# Calculated values of band gap and shear modulus for crystals that contain calcium

Calculations with PBEsol in VASP supply the band gap and shear modulus of 9 crystals that contain calcium, and the table collects the results.

\begin{tabular}{lrrr}
\hline
crystal & structure & band gap (eV) & shear modulus (GPa) \\
\hline
CaMg3H8 & Immm & 2.491 & 21 \\
Ca2SeO & P4/mmm & 1.949 & 46 \\
Ca4Se3O & Pm-3m & 1.862 & 39 \\
Ca2AsCl & R-3m & 1.214 & 21 \\
CaMgCdSb2 & P3m1 & 0.576 & 25 \\
CaSi2 & P4\_132 & 0.000 & 19 \\
NaCaO2 & P4/mmm & 0.000 & 35 \\
Ca3Ag3AsP2 & P-6 & 0.000 & 45 \\
Ca3Tl2Cd & P-3m1 & 0.000 & 22 \\
\hline
\end{tabular}

No clear trend emerges when the band gap is set against the shear modulus for the crystals listed here. If we separate out the 3 crystals that contain oxygen, their mean shear modulus is 40 GPa, while the others average 26 GPa.